Each row of the table is one of 9 point defects in crystals that contain oxygen, and the columns give the substitution energy and change in volume per atom. These values were obtained by calculation with PET-OMAD-S+D3(BJ) in UPET.

```
crystal	crystal structure	defect	substitution energy (eV)	change in volume (%)
Ta2O5	C2/c	Cu-doped, cell of 42 atoms	12.29	-1.543
TiO2	P4_2/mnm	In-doped, +1.2% biaxial strain in the (001) plane, cell of 24 atoms	6.21	1.995
Y2O3	P-3m1	Sc-doped, cell of 45 atoms	0.39	-0.857
CaMg3O8	R-3	Sr-doped, cell of 48 atoms	-0.10	2.748
K3TaO8	I-42m	Na-doped, cell of 24 atoms	0.64	-3.270
Mg5ZnO6	C2/m	In-doped, cell of 24 atoms	5.05	4.729
MgZnO2	R3m	Y-doped, cell of 32 atoms	-0.65	3.256
Ga3InCu4O8	P2/m	Si-doped, cell of 32 atoms	-0.94	-1.485
SrTiO3	cubic perovskite	Lu-doped, cell of 40 atoms	4.13	3.511
```

Scanning the change in volume per atom column, you will find the largest value for In-doped Mg5ZnO6, at 4.729 %, and the smallest for Na-doped K3TaO8, at −3.270 %. It is worth checking whether substitution energy and change in volume per atom are related. In this table they show no clear connection. Splitting the table helps here. Crystals that contain magnesium, 3 in all, average 3.578 % in change in volume per atom, and the rest average −0.275 %. The defect energies are for neutral defects, with atoms exchanged with the pure elements.